Computed volumes per atom for crystals that contain arsenic

The table below lists volumes per atom for 10 crystals that contain arsenic, calculated with WC in SIESTA. Mean atomic mass is fixed by composition and is listed for reference, not as a result.

| crystal | volume per atom (Å³) | mean atomic mass (u) |
|---|---|---|
| Ga2AgAsS2 (I-4m2) | 22.1 | 64.4 |
| AlGa2InAs2N2 (Pm) | 17.8 | 57.4 |
| Ga2AsP (R3m) | 21.8 | 61.3 |
| Sc2AgAsSe2 (I-4m2) | 27.1 | 71.8 |
| Ga5Sb4As (R3m) | 28.0 | 91.1 |
| AlIn6As3P4 (R3m) | 26.2 | 76.0 |
| YInAsBr3 (Pmmm) | 30.4 | 86.4 |
| In2BiAs (P-4m2) | 33.4 | 128.4 |
| GaInAsN (P3m1) | 19.3 | 68.4 |
| Y2AsBr3 (P4/mmm) | 29.6 | 82.1 |

As a rule, mean atomic mass and volume per atom go up together here: a higher mean atomic mass mostly comes with a larger volume per atom. The tendency breaks for Ga5Sb4As and YInAsBr3. Although the mean atomic mass of Ga5Sb4As (91.1 u) is higher than that of YInAsBr3 (86.4 u), the volume per atom of Ga5Sb4As (28.0 Å³) is smaller than that of YInAsBr3 (30.4 Å³). Volume per atom ranges from 17.8 Å³ for AlGa2InAs2N2 to 33.4 Å³ for In2BiAs. Mean volume per atom: 21.8 Å³ for the 5 crystals that contain gallium, 29.3 Å³ for the remaining ones. Not all of these crystals are necessarily makeable. The calculations don't address that, and some exist only on paper.